Films with (001) faces: density of states near the Fermi level, work function and maximum atomic spin moment

We list 9 films with (001) faces in the table below. Each row shows the density of states near the Fermi level, work function and maximum atomic spin moment of one crystal. These values were computed with r2SCAN in VASP. All structures had already been relaxed with PBEsol. This is a different method from the one used for the values.

```
crystal,crystal structure,film,DOS within 0.2 eV of the Fermi level (states/eV per atom),work function (eV),max. spin moment of an atom (μB)
FeGe(001),P2_13,4.6 Å,0.6,4.59,2.6
FeB(001),Cmcm,4.4 Å,0.7,4.97,2.1
CoCu2(001),–,"11 Å, Cu at the surface",0.7,4.42,1.9
FeB4(001),Pnnm,9.0 Å,0.2,5.31,1.2
FeCo(001),P2/c,5.7 Å,0.6,4.26,3.0
Fe2Co(001),Fmmm,17.8 Å,0.5,4.98,2.8
Co4Ni(001),Immm,18.3 Å,0.9,4.41,2.0
FeNi(001),–,"9 Å, Fe at the surface",0.6,4.47,3.1
Co2NiCu2(001),Immm,18.6 Å,0.8,4.16,2.0
```

In most cases, the crystal with the larger work function has the lower density of states near the Fermi level. Compare FeB(001) with FeCo(001). The work function is larger for FeB(001) (4.97 eV against 4.26 eV). The density of states near the Fermi level is higher for FeB(001) (0.7 states/eV per atom against 0.6 states/eV per atom). This runs against the tendency. The largest work function belongs to FeB4(001). The smallest work function belongs to Co2NiCu2(001).